## Calculated effective electron mass and mean nearest-neighbour distance for a set of crystals of space group Amm2

Using HSE06 within VASP 6.6.1, we calculated the effective electron mass and mean nearest-neighbour distance of 11 crystals of space group Amm2. The results are collected in the table.

| crystal | electron mass (mₑ) | mean nearest-neighbour distance (Å) |
|---|---|---|
| ZnCd3Te3S | 0.1 | 2.656 |
| Al3BP4 | 0.5 | 2.180 |
| ZnCd3TeSe2S | 0.1 | 2.584 |
| Al3InO4 | 0.9 | 1.932 |
| B8SbAsP6 | 0.3 | 1.974 |
| Zn4AlGaAg2Se8 | 0.1 | 2.452 |
| Li8SiSnO8 | 0.7 | 1.843 |
| Li8TiSnO8 | 0.7 | 1.905 |
| AlIn3O4 | 0.2 | 2.009 |
| Li8SnPbO8 | 0.6 | 1.950 |
| Li8ZrSnO8 | 0.7 | 1.947 |

The data indicate an inverse tendency: where the mean nearest-neighbour distance is larger, the effective electron mass is mostly smaller. A counterexample is given by Al3InO4 and Li8SiSnO8. With a mean nearest-neighbour distance of 1.932 Å, Al3InO4 exceeds Li8SiSnO8 (1.843 Å) in this respect, but its effective electron mass, 0.9 mₑ, is larger than the 0.7 mₑ found for Li8SiSnO8.

Although B8SbAsP6 and Li8ZrSnO8 have nearly the same mean nearest-neighbour distance (1.974 Å and 1.947 Å), their effective electron mass differs clearly, at 0.3 mₑ and 0.7 mₑ. Separating the 3 crystals that contain zinc from the rest gives mean effective electron mass values of 0.1 mₑ and 0.6 mₑ, respectively.